The table below lists the change in volume per atom and density of states near the Fermi level of 16 point defects in crystals that contain sulfur, as calculated with rVV10 in the unnamed code.

```
crystal     crystal structure                      defect  change in volume (%)  DOS within 0.4 eV of the Fermi level (states/eV per atom)
NbMoS4                  P-6m2                      25% Sb                  6.24                                                       0.26
NbS2                CdI2 type                    12.5% Se                  2.08                                                       0.56
Zr3PtTe4S4                 Pm  Br-doped, cell of 24 atoms                  1.62                                                       0.27
TiS2                CdI2 type  Sb-doped, cell of 27 atoms                  1.11                                                       0.40
ReWTeS3                P2_1/m  Se-doped, cell of 24 atoms                  0.75                                                       0.41
Nb2PdSe2S4               C2/m  Al-doped, cell of 45 atoms                  0.46                                                       0.19
ZrPtTeS3                 P3m1                    8.33% As                  0.40                                                       0.37
V3WTe4S4                 P3m1                     6.25% I                  0.24                                                       0.53
Sb2AsS2                  C2/m  Al-doped, cell of 30 atoms                 -0.34                                                       0.11
Pd2Se3S                  P2_1                    16.7% Bi                 -0.36                                                       0.45
TaWMoS6                  P3m1   N-doped, cell of 36 atoms                 -0.81                                                       0.28
VMoTe3S                  P3m1  Br-doped, cell of 24 atoms                 -1.12                                                       0.36
TaS2                     R-3m   O-doped, cell of 24 atoms                 -1.45                                                       0.49
NbS3                      P-1  Ti-doped, cell of 32 atoms                 -1.49                                                       0.26
VPt3S8                  P-3m1  Rh-doped, cell of 36 atoms                 -1.63                                                       0.39
NbSbS4                  P-6m2                      25% Ge                 -2.76                                                       0.59
```

No consistent relation between the change in volume per atom and the density of states near the Fermi level can be seen in these data.